Using VASP 6.6.1 at the PBEsol level, we calculated the outward shift of the neighbours and maximum shift of a host atom of 11 point defects in crystals that contain indium. The table summarizes the results.

```
crystal,crystal structure,defect,mean outward shift of neighbours (Å),max. shift of a host atom (Å)
YScIn2N4,Pmm2,"N vacancy (site 3 of 4), cell of 31 atoms",0.043,0.168
GaInN2,P3m1,"In vacancy (site 1 of 3), cell of 35 atoms",0.084,0.197
Ga2In2As3P,P3m1,"Ga-on-P antisite, cell of 32 atoms",0.030,0.063
In3P2N,P3m1,"In vacancy (next to 1 N), +0.8% biaxial strain in the (0001) plane, cell of 23 atoms",0.170,0.391
Al2In3SbP4,Cm,"P vacancy (site 3 of 4), cell of 29 atoms",-0.303,1.398
Ga5InAs4P2,P3m1,"Ga vacancy (site 2 of 5), cell of 35 atoms",-0.273,0.302
InBr,Cmcm,"Br vacancy, cell of 23 atoms",-0.186,0.670
ScAl2InN4,P3m1,"In vacancy, cell of 31 atoms",0.092,0.186
GaIn4As5,R3m,"As vacancy (site 5 of 5), cell of 29 atoms",-0.353,0.453
Al4In2PN5,P3m1,"Al vacancy (site 4 of 4), cell of 35 atoms",0.115,0.737
Al5InN6,Cm,"N vacancy (site 3 of 6), cell of 35 atoms",0.025,0.108
```

Knowing the maximum shift of a host atom of a crystal in this table says little about its outward shift of the neighbours.